**Point defects in crystals that contain cadmium compared by distance to the site's neighbours and change in volume per atom**

We calculated the distance to the site's neighbours and change in volume per atom of 11 point defects in crystals that contain cadmium with MACE-MPA-0. The calculations used MACE 0.3.16. The table gives the results.

| crystal | crystal structure | defect | mean distance to neighbours (Å) | change in volume (%) |
|---|---|---|---|---|
| CdTe | zinc blende | Si-doped, cell of 32 atoms | 2.60 | -1.68 |
| Zn2Cd2TeSe3 | Pmm2 | P-doped, cell of 32 atoms | 2.41 | -0.91 |
| ZnCd4Te4Se | I-4m2 | In-doped, cell of 50 atoms | 2.86 | 0.13 |
| MgCdTe2 | R3m | In-doped, −2% biaxial strain in the (0001) plane, cell of 28 atoms | 2.86 | 0.43 |
| Cd4Te3Se | P-43m | 16.7% Bi | 2.86 | 0.58 |
| Zn3Cd2Te2S3 | R3m | 25% In | 2.84 | 0.78 |
| Mg2ZnCdTe4 | P3m1 | Sb-doped, cell of 32 atoms | 3.04 | 0.80 |
| CdCu2SiS4 | Pmn2_1 | Cl-doped, cell of 32 atoms | 2.84 | 1.81 |
| Cd2SeS | P-4m2 | I-doped, +3% biaxial strain in the (001) plane, cell of 32 atoms | 3.07 | 2.20 |
| BeCdHgSe3 | P3m1 | Ga-doped, cell of 24 atoms | 2.67 | 3.92 |
| ScInCdO4 | R3m | Cl-doped, cell of 28 atoms | 2.35 | 4.28 |

Distance to the site's neighbours and change in volume per atom vary without a clear pattern across the table. For the 3 crystals that contain sulfur, the distance to the site's neighbours averages 2.92 Å. The remaining crystals average 2.71 Å. The distance to the site's neighbours ranges from 2.35 Å for Cl-doped ScInCdO4 to 3.07 Å for I-doped Cd2SeS.